The following table gives calculated values of electron affinity and ionisation energy for 9 sheets that contain tellurium. All values were obtained with optB88-vdW in CP2K. These calculations start from structures that had already been relaxed with PBE+D3(BJ).

| crystal | form | electron affinity (eV) | ionisation energy (eV) |
|---|---|---|---|
| As2Te3 | single layer | 4.09 | 4.801 |
| BiSbTe2S | turned 180°, Te over Sb | 4.49 | 5.147 |
| CdMoTeO6 | 2 layers | 5.18 | 8.278 |
| GaTe | single layer | 3.36 | 4.612 |
| WMoTe4 | single layer | 3.02 | 4.195 |
| MoTeS | 2 layers | 5.21 | 6.088 |
| MoTeSe | single layer | 3.75 | 5.090 |
| GaInTeSe | 2 layers | 4.52 | 5.337 |
| Nb4SiTe4 | single layer | 4.94 | 4.999 |

The ionisation energy is highest for CdMoTeO6, at 8.278 eV, and lowest for WMoTe4, at 4.195 eV. In general, the electron affinity increases with the ionisation energy, although the correspondence is not strict.

BiSbTe2S departs from this tendency. Its ionisation energy is higher than that of Nb4SiTe4 (5.147 eV against 4.999 eV), yet its electron affinity is smaller (4.49 eV against 4.94 eV). With an ionisation energy of 5.090 eV, MoTeSe closely matches Nb4SiTe4 (4.999 eV), but the electron affinity of MoTeSe, 3.75 eV, is clearly distinct from the 4.94 eV of Nb4SiTe4.